### Worked example: ionisation energy and band gap of films with (001) faces that contain oxygen

We look at 14 films with (001) faces that contain oxygen. The table gives their ionisation energy and band gap. The values were calculated in Quantum ESPRESSO with PBEsol.

| crystal | crystal structure | film | ionisation energy (eV) | band gap (eV) |
|---|---|---|---|---|
| NaClO3(001) | P2_1/m | 6.2 Å | 6.745 | 5.368 |
| BeO(001) | P4_2/mnm | 6.7 Å | 6.948 | 5.312 |
| HfO2(001) | P2_1/c | 7.8 Å | 7.237 | 4.267 |
| La2SO6(001) | C2/c | 11.9 Å | 4.921 | 3.957 |
| La2O3(001) | P-3m1 | 6.0 Å | 5.632 | 3.910 |
| SrZrO3(001) | Pnma | 8.6 Å | 5.842 | 3.570 |
| ZrTiO4(001) | C2/m | 7.2 Å | 6.252 | 2.937 |
| MgSiO3(001) | C2/m | 16.5 Å | 6.099 | 2.821 |
| Ta2O5(001) | C2/c | 10.7 Å | 7.889 | 2.676 |
| NbInO4(001) | P2/c | 7.7 Å | 6.604 | 2.642 |
| TiO2(001) | P2_1/c | 12.3 Å | 7.615 | 2.641 |
| Mg3Zn2O5(001) | Immm | 15.0 Å | 4.317 | 1.341 |
| GeSnO4(001) | P2_1/c | 7.6 Å | 7.266 | 1.025 |
| GeO2(001) | rutile | 8.7 Å | 7.040 | 0.692 |

Ta2O5(001) has the highest ionisation energy in the table, 7.889 eV. The lowest ionisation energy belongs to Mg3Zn2O5(001), with 4.317 eV. The ionisation energy and the band gap show no clear relation in this table.